# Calculated volume per atom and formation energy of crystals that contain aluminium

The table lists the volume per atom and formation energy of 17 crystals that contain aluminium. The values were calculated with LDA in Quantum ESPRESSO 7.5.

| crystal | structure | volume per atom (Å³) | formation energy (eV/atom) |
|---|---|---|---|
| AlIn2As2P | I-4m2 | 24.70 | -0.286 |
| Al2CuRh | Heusler | 12.75 | -0.640 |
| Y2Sc4AlInN8 | Fmmm | 11.52 | -1.787 |
| LaScAl4 | F-43m | 19.42 | -0.452 |
| NbAlRu2 | Heusler | 14.08 | -0.633 |
| AlIn3 | Cu3Au type | 22.73 | 0.107 |
| AlInHgSe4 | I-4 | 25.98 | -0.543 |
| ScAlIn2N4 | Cmmm | 10.94 | -0.853 |
| AlInO3 | R3c | 9.90 | -2.631 |
| Al7CoCu4Ir4 | Cmm2 | 12.77 | -0.531 |
| AlInTe2 | Pnma | 29.03 | -0.270 |
| Al2GaSbN2 | P3m1 | 14.96 | -0.627 |
| LiAlGe | half-Heusler | 16.99 | -0.347 |
| ScAl6Ga3In2P12 | P1 | 21.03 | -0.483 |
| Al2W3Mo3 | R32 | 14.76 | -0.173 |
| BaAl2AuGe | I4mm | 21.26 | -0.622 |
| YAlGaN3 | Cm | 12.37 | -1.453 |

Most crystals with a higher formation energy also show a larger volume per atom. The tendency does not hold for Al2W3Mo3 and AlInHgSe4. The formation energy of Al2W3Mo3 is higher: -0.173 eV/atom against -0.543 eV/atom. But its volume per atom is smaller: 14.76 Å³ against 25.98 Å³. Of the crystals in the table, AlInTe2 has the largest volume per atom, at 29.03 Å³. AlInO3 has the smallest, at 9.90 Å³. Measured volumes are usually slightly larger than those from LDA. The calculated densities are thus slightly too high.